### Crystals with the fcc structure: Fermi velocity, density, density of states near the Fermi level and volume per atom

Below are Fermi velocity, density, density of states near the Fermi level and volume per atom of 13 crystals with the fcc structure. All values were calculated with SCAN in VASP.

| crystal | mean Fermi velocity (×10⁵ m/s) | density (g/cm³) | DOS within 0.2 eV of the Fermi level (states/eV per atom) | volume per atom (Å³) |
|---|---|---|---|---|
| Cu | 11.462 | 9.4 | 0.3 | 11.268 |
| In | 15.592 | 7.4 | 0.4 | 25.672 |
| Li | 8.493 | 0.6 | 0.5 | 20.748 |
| Co | 5.462 | 9.1 | 0.6 | 10.711 |
| Sb | 14.331 | 7.6 | 0.7 | 26.688 |
| Ir | 9.028 | 23.5 | 0.8 | 13.582 |
| Ta | 6.027 | 16.6 | 1.1 | 18.120 |
| W | 5.220 | 19.4 | 1.1 | 15.730 |
| Ni | 3.612 | 9.4 | 1.2 | 10.334 |
| Mn | 4.352 | 8.9 | 1.3 | 10.295 |
| Zr | 4.998 | 6.5 | 1.4 | 23.198 |
| Ti | 3.513 | 4.6 | 1.6 | 17.165 |
| Pd | 3.014 | 12.0 | 2.0 | 14.758 |

- Fermi velocity ranges from 3.014 ×10⁵ m/s for Pd to 15.592 ×10⁵ m/s for In.
- The Fermi velocity and the density of states near the Fermi level tend to move in opposite directions: a higher Fermi velocity mostly comes with a lower density of states near the Fermi level.
- An exception: Sb has a higher Fermi velocity than Li (14.331 ×10⁵ m/s against 8.493 ×10⁵ m/s), while its density of states near the Fermi level is higher (0.7 states/eV per atom against 0.5 states/eV per atom).